**Summary of mean nearest-neighbour distance and effective electron mass for sheets that contain indium**

Listed below are 19 sheets that contain indium together with their mean nearest-neighbour distance and effective electron mass. These values were obtained from PBE+D3(BJ) calculations in GPAW.

| crystal | form | mean nearest-neighbour distance (Å) | electron mass (mₑ) |
|---|---|---|---|
| InSbSe3 | 2 layers | 2.766 | 0.165 |
| InBrO | single layer | 2.330 | 0.356 |
| InTeI | single layer | 2.769 | 1.397 |
| Ga2In2Se3S | single layer | 2.482 | 0.168 |
| GaIn3Te4 | 3 layers | 2.732 | 0.134 |
| InBi2SbTe6 | single layer | 3.009 | 0.329 |
| GaIn3Se4 | single layer | 2.587 | 0.177 |
| AlGaIn2Te2Se2 | single layer | 2.583 | 0.188 |
| In2PBr | 2 layers | 2.663 | 0.275 |
| In8Se5S3 | single layer | 2.587 | 0.209 |
| In6TeSe4S | 2 layers | 2.679 | 0.160 |
| ScInSe3 | single layer | 2.584 | 0.194 |
| GaInTe2 | single layer | 2.691 | 0.286 |
| In2SeS | 3 layers | 2.593 | 0.163 |
| Ga5InSe4S2 | 2 layers | 2.432 | 0.165 |
| InSe | 4 layers | 2.684 | 0.285 |
| In4TeSe2S | 2 layers | 2.638 | 0.168 |
| GaInSe2 | 3 layers | 2.571 | 0.141 |
| GaInTeSe | 3 layers | 2.637 | 0.153 |

The values of mean nearest-neighbour distance do not follow those of effective electron mass in any recognizable pattern here.